Each row gives the calculated degree of spin polarisation near the Fermi level and density of one of 6 crystals of space group I4/mmm that contain aluminium (PBEsol, VASP).

| crystal | degree of spin polarisation (%) | density (g/cm³) |
|---|---|---|
| Al2Co2Cu | 54.20 | 6.605 |
| Al3Co4 | 55.73 | 6.382 |
| Mn3Al | 47.86 | 6.685 |
| Al3Fe4 | 21.21 | 5.938 |
| TaAl2Co | 17.72 | 8.545 |
| AlCo2Ni | 63.84 | 7.725 |

TaAl2Co has the highest density in the table, 8.545 g/cm³, and Al3Fe4 the lowest, 5.938 g/cm³. In this table, degree of spin polarisation near the Fermi level and density show no clear relation.